**Computed values for crystals that contain fluorine: band gap, density and mean nearest-neighbour distance**

The following table gives calculated values for 6 crystals that contain fluorine: the band gap, density and mean nearest-neighbour distance, obtained with PW91 in SIESTA. Unlike the other columns, the mean atomic mass comes from the formula alone and was not calculated.

| crystal | structure | mean atomic mass (u) | band gap (eV) | density (g/cm³) | mean nearest-neighbour distance (Å) |
|---|---|---|---|---|---|
| Ta2F | Fmmm | 127.0 | 0.0 | 12.97 | 2.09 |
| CsPbF3 | cubic perovskite | 79.4 | 3.0 | 5.62 | 2.65 |
| MgHgH3F | Amm2 | 41.2 | 0.6 | 5.61 | 1.91 |
| KNaZn2F6 | Fm-3m | 30.7 | 3.9 | 3.76 | 2.21 |
| ZrNbF6 | Fm-3m | 37.3 | 0.0 | 3.39 | 2.08 |
| KF | rock salt | 29.0 | 6.1 | 2.45 | 2.70 |

The mean nearest-neighbour distance mostly follows the band gap: crystals with a larger band gap generally show a larger mean nearest-neighbour distance. Not every pair follows the tendency. MgHgH3F has the larger band gap (0.6 eV, compared with 0.0 eV for Ta2F), yet its mean nearest-neighbour distance is smaller (1.91 Å, compared with 2.09 Å). PW91 usually underestimates band gaps compared with measurement.